# A table of minimum direct gap, ionisation energy and electron affinity for films that contain aluminium

We report the minimum direct gap, ionisation energy and electron affinity of 11 films that contain aluminium, calculated at the vdW-DF level with SIESTA 5.4.2. Geometry relaxation had been carried out with PBEsol before these calculations.

```
crystal          crystal structure                    film  minimum direct gap (eV)  ionisation energy (eV)  electron affinity (eV)
AlGaO3(11-20)                  R3c                   7.3 Å                     2.32                     7.2                     4.8
AlInO3(11-20)                  R3c                   7.7 Å                     1.87                     6.7                     4.8
GaAlN2(11-20)                 P3m1                   6.3 Å                     2.37                     5.9                     3.5
Al3GaS6(010)                    Cm                   5.4 Å                     1.80                     5.9                     4.0
MgAlGaO4(11-20)                R3m                   7.9 Å                     2.58                     5.8                     3.3
AlGaAsP(11-20)                   –  8 Å, As at the surface                     1.74                     5.3                     4.1
AlGaSe3(010)                    Cm                   7.6 Å                     1.06                     5.2                     4.2
AlGa3SbAs3(010)                 Cm                   4.1 Å                     1.80                     5.1                     3.5
Al2CdSnSb4(010)                 Cm                  11.2 Å                     0.46                     4.6                     4.2
ScAlGaN3(110)                 I4mm                   4.3 Å                     1.37                     4.1                     2.7
Sc2AlN3(10-10)               P-3m1                   8.0 Å                     0.89                     3.7                     2.9
```

With 2.58 eV, the minimum direct gap of MgAlGaO4(11-20) is the largest in the set. At the other end, Al2CdSnSb4(010) has 0.46 eV. In general, ionisation energy and minimum direct gap rise together in this set.

An exception is AlInO3(11-20), whose ionisation energy of 6.7 eV exceeds that of MgAlGaO4(11-20) (5.8 eV), yet whose minimum direct gap (1.87 eV) is smaller than that of MgAlGaO4(11-20) (2.58 eV). A mean minimum direct gap of 2.26 eV is found for the 3 crystals that contain oxygen. The remaining crystals average 1.44 eV.